The table lists the maximum zone-centre phonon frequency without LO shift and formation energy of 17 crystals of space group R3. All values were calculated with MACE-MPA-0 in MACE 0.3.16.

```
crystal	max. phonon at Γ, no LO shift (cm⁻¹)	formation energy (eV/atom)
In6SbAs4P	290.7	-0.2223
BaSrScNbO6	765.5	-3.2228
Cr3MoSi4	418.2	-0.3152
ScInO3	587.4	-2.6211
Y2Ti4O9	465.6	-3.0980
YScGa2O6	635.4	-2.7647
Ru4Si3Ge	416.1	-0.5592
Sc3AlO6	641.7	-3.5079
GaIn6As7	225.9	-0.2551
Li2TaOsO6	821.2	-2.1346
MnCo3Ge3Pb	250.2	0.0517
TiNi4Si3	320.5	-0.4889
Al2In2S3O3	519.4	-1.3416
ZnIn2SnO6	594.9	-1.6932
AlGa2InO6	647.2	-2.1788
Co3IrSi4	414.5	-0.6061
LuGa2InO6	614.4	-2.3250
```

On the whole, the maximum zone-centre phonon frequency without LO shift drops as the formation energy rises, though not in every case. The tendency does not hold for Li2TaOsO6 and Y2Ti4O9. With −2.1346 eV/atom, Li2TaOsO6 has a higher formation energy than Y2Ti4O9 (−3.0980 eV/atom), while its maximum zone-centre phonon frequency without LO shift, 821.2 cm⁻¹, is higher than that of Y2Ti4O9 (465.6 cm⁻¹).